Computed effective electron masses of crystals of space group Pmn2_1

Below you will find effective electron masses of 11 crystals of space group Pmn2_1. The numbers come from PBE calculations run in GPAW 26.7.0. Unlike the other columns, mean atomic mass follows from the chemical formula alone.

\begin{tabular}{lrr}
\hline
crystal & mean atomic mass (u) & electron mass (mₑ) \\
\hline
Li2CdSnS4 & 46.7 & 0.3 \\
SiGeO4 & 27.5 & 0.3 \\
NbBiO4 & 61.0 & 1.8 \\
NbAsO4 & 38.6 & 1.7 \\
CsClO3 & 43.3 & 1.6 \\
MgZnO2 & 30.4 & 0.3 \\
Zn6TeCN2 & 56.0 & 0.1 \\
Cs2InAuBr6 & 105.7 & 0.5 \\
Cs2InAuCl6 & 79.0 & 0.6 \\
GeSnO4 & 42.6 & 0.2 \\
ZnGeO2 & 42.5 & 0.5 \\
\hline
\end{tabular}

There is no obvious pattern connecting effective electron mass with mean atomic mass in the table. Averaged over the 3 crystals that contain zinc, the effective electron mass is 0.3 mₑ. The others average 0.9 mₑ. For effective electron mass, the range runs from 0.1 mₑ for Zn6TeCN2 up to 1.8 mₑ for NbBiO4.